Table of density, formation energy and band gap for crystals that contain fluorine

The table lists density, formation energy and band gap for 9 crystals that contain fluorine, calculated with LDA in SIESTA 5.4.2. Mean atomic masses follow from the formulas, not from the calculations.

```json
[
  {"crystal": "Ca2YTaF12 (C222)", "density (g/cm³)": 4.9, "formation energy (eV/atom)": -4.0658, "band gap (eV)": 4.44, "mean atomic mass (u)": 36.12},
  {"crystal": "ZnF2 (rutile)", "density (g/cm³)": 5.2, "formation energy (eV/atom)": -2.6145, "band gap (eV)": 3.88, "mean atomic mass (u)": 34.46},
  {"crystal": "Mg2CdPbF8 (I4/mmm)", "density (g/cm³)": 6.0, "formation energy (eV/atom)": -3.1069, "band gap (eV)": 3.77, "mean atomic mass (u)": 43.35},
  {"crystal": "Ti4Pb2O9F2 (C2/m)", "density (g/cm³)": 6.4, "formation energy (eV/atom)": -3.1608, "band gap (eV)": 2.31, "mean atomic mass (u)": 46.34},
  {"crystal": "Cd2HgF6 (C2/m)", "density (g/cm³)": 7.8, "formation energy (eV/atom)": -2.2837, "band gap (eV)": 2.14, "mean atomic mass (u)": 59.93},
  {"crystal": "Cd2HgF6 (C2/c)", "density (g/cm³)": 7.8, "formation energy (eV/atom)": -2.2835, "band gap (eV)": 2.08, "mean atomic mass (u)": 59.93},
  {"crystal": "Sn2OF5 (C2/m)", "density (g/cm³)": 5.3, "formation energy (eV/atom)": -2.4823, "band gap (eV)": 1.63, "mean atomic mass (u)": 43.55},
  {"crystal": "GaHF2 (P4/mmm)", "density (g/cm³)": 3.7, "formation energy (eV/atom)": -1.8432, "band gap (eV)": 1.01, "mean atomic mass (u)": 27.18},
  {"crystal": "Al2SbF (P-6m2)", "density (g/cm³)": 4.3, "formation energy (eV/atom)": -0.6843, "band gap (eV)": 0.00, "mean atomic mass (u)": 48.68}
]
```

- Crystals with a larger band gap mostly have a lower formation energy.
- Compared with Ti4Pb2O9F2, ZnF2 has the larger band gap (3.88 eV against 2.31 eV), yet its formation energy of -2.6145 eV/atom is higher than the -3.1608 eV/atom of Ti4Pb2O9F2.
- The band gap ranges from 0.00 eV for Al2SbF to 4.44 eV for Ca2YTaF12.

As is usual for LDA, the calculated band gaps fall short of measured ones.